This page collects 10 crystals of space group R-3m together with their volume per atom and density, which we calculated with PBE using VASP 6.6.1. The mean atomic mass is included for reference and is fixed by the formula, not by any calculation.

```
crystal  mean atomic mass (u)  volume per atom (Å³)  density (g/cm³)
Au2I                      174                  25.3           11.389
Y2TlRe                    142                  25.1            9.391
Cd2Sn                     115                  25.1            7.561
LiRu                       54                  13.6            6.594
SnO2                       50                  14.5            5.757
Ca2Sn2N                    66                  23.6            4.666
NaZr2                      68                  25.7            4.430
Zn3Cl2                     53                  20.9            4.247
Ti2Si3                     36                  15.4            3.884
CsSc                       89                  40.5            3.646
```

Looking at the volume per atom, the values span from 13.6 Å³ for LiRu to 40.5 Å³ for CsSc. The mean atomic mass and the volume per atom broadly move together here, with a higher mean atomic mass typically paired with a larger volume per atom. One exception to this is Y2TlRe, which has a higher mean atomic mass than NaZr2 (142 u against 68 u), yet its volume per atom of 25.1 Å³ is smaller than the 25.7 Å³ of NaZr2.